A table of change in volume per atom, density of states near the Fermi level and distance to the site's neighbours for point defects in crystals that contain niobium

The table lists the change in volume per atom, density of states near the Fermi level and distance to the site's neighbours of 8 point defects in crystals that contain niobium. All values were calculated with r2SCAN+D3(BJ) in VASP 6.6.1.

```
crystal   crystal structure                      defect  change in volume (%)  DOS within 0.4 eV of the Fermi level (states/eV per atom)  mean distance to neighbours (Å)
HfNbS4                P-3m1                      25% Bi                  9.33                                                       0.39                             3.02
NbSeS                    Pm                      25% Bi                  8.51                                                       0.41                             2.80
NbMoSe3S               P3m1  Cl-doped, cell of 36 atoms                  0.01                                                       0.33                             2.55
NbSe2                 P-6m2  As-doped, cell of 36 atoms                 -0.27                                                       0.73                             2.56
NbMo3Se8              P-6m2  As-doped, cell of 36 atoms                 -0.51                                                       0.33                             2.53
NbMoSe4               P-6m2                    6.25% Cl                 -0.56                                                       0.26                             2.57
NbS2               P6_3/mmc                       25% P                 -1.34                                                       0.48                             2.35
NbWS4                 P-6m2  Re-doped, cell of 24 atoms                 -1.58                                                       0.15                             2.40
```

The change in volume per atom is largest for HfNbS4 with 25% Bi (9.33 %) and smallest for Re-doped NbWS4 (-1.58 %). Crystals with a larger distance to the site's neighbours tend to have a larger change in volume per atom as well. The tendency does not hold for NbMoSe4 with 6.25% Cl and Cl-doped NbMoSe3S. With 2.57 Å, NbMoSe4 with 6.25% Cl has a larger distance to the site's neighbours than Cl-doped NbMoSe3S (2.55 Å), while its change in volume per atom, -0.56 %, is smaller than that of Cl-doped NbMoSe3S (0.01 %).